## Table of substitution energy and density of states near the Fermi level for point defects in crystals that contain carbon

The following table contains the calculated substitution energy and density of states near the Fermi level for 11 point defects in crystals that contain carbon. All values were obtained with LDA in GPAW.

```
crystal    crystal structure                      defect  substitution energy (eV)  DOS within 0.4 eV of the Fermi level (states/eV per atom)
Ti2CN                   R-3m   P-doped, cell of 28 atoms                       1.6                                                      0.326
HfC                rock salt  Sc-doped, cell of 32 atoms                       1.0                                                      0.150
Ti4AlGeC2              P-6m2  In-doped, cell of 32 atoms                       0.8                                                      0.370
Si6Ge5C                   Cm  Sn-doped, cell of 36 atoms                       0.5                                                      0.103
Al3InC3                P-6m2  Tl-doped, cell of 28 atoms                       0.4                                                      0.255
TaVC2                   R-3m  Nb-doped, cell of 28 atoms                       0.1                                                      0.413
NbSiC2                P6_3mc  Ta-doped, cell of 32 atoms                      −0.1                                                      0.381
WMoC2                  P-3m1   S-doped, cell of 36 atoms                      −0.5                                                      0.277
NbW2C2N                 P3m1   O-doped, cell of 24 atoms                      −0.9                                                      0.148
Si4Ge3C                   Cm   N-doped, cell of 32 atoms                      −2.1                                                      0.130
Si3Ge2C                I-4m2   N-doped, cell of 30 atoms                      −2.5                                                      0.169
```

With 1.6 eV, P-doped Ti2CN showed the highest substitution energy of all entries. At the other end, the substitution energy of N-doped Si3Ge2C was −2.5 eV. In this set of crystals, the substitution energy varied without any apparent dependence on the density of states near the Fermi level.

For the 4 crystals that contain silicon, the substitution energy averaged −1.1 eV. The other crystals averaged 0.4 eV. For Sc-doped HfC and O-doped NbW2C2N, the density of states near the Fermi level was almost equal, 0.150 states/eV per atom versus 0.148 states/eV per atom, while the substitution energy was 1.0 eV for Sc-doped HfC and −0.9 eV for O-doped NbW2C2N.

All defects were neutral, and their energies refer to atoms exchanged with the pure elements.